**Crystals that contain tellurium: minimum direct gaps**

For 7 crystals that contain tellurium, the minimum direct gaps listed here come from calculations with HSE06, carried out in VASP 6.6.1. Before these calculations, the crystal structures had been relaxed with a different method, r2SCAN+rVV10. Unlike the other columns, the mean atomic mass needs no calculation of this kind, since it comes straight from the formula.

| crystal | structure | mean atomic mass (u) | minimum direct gap (eV) |
|---|---|---|---|
| GeBiSbTe4 | Cm | 131 | 0.55 |
| GeSnTeSe | Pm | 99 | 1.06 |
| Sc6Sn3Te11Se | Cm | 100 | 1.15 |
| Pb2TeSe | Pmn2_1 | 155 | 0.90 |
| Sn2TeSe | P2_1/m | 111 | 1.00 |
| PbBi2Te4 | R-3m | 162 | 0.97 |
| Sn8Te3Se4S | Pm | 105 | 1.11 |

In most cases, the crystals with the larger minimum direct gap turn out to be the ones with the lower mean atomic mass. PbBi2Te4 and GeBiSbTe4 go against the tendency: PbBi2Te4 has the larger minimum direct gap of the two (0.97 eV against 0.55 eV), while its mean atomic mass is higher (162 u against 131 u). At one end of the range stands Sc6Sn3Te11Se, whose minimum direct gap of 1.15 eV is the largest here. At the other end is GeBiSbTe4, with 0.55 eV.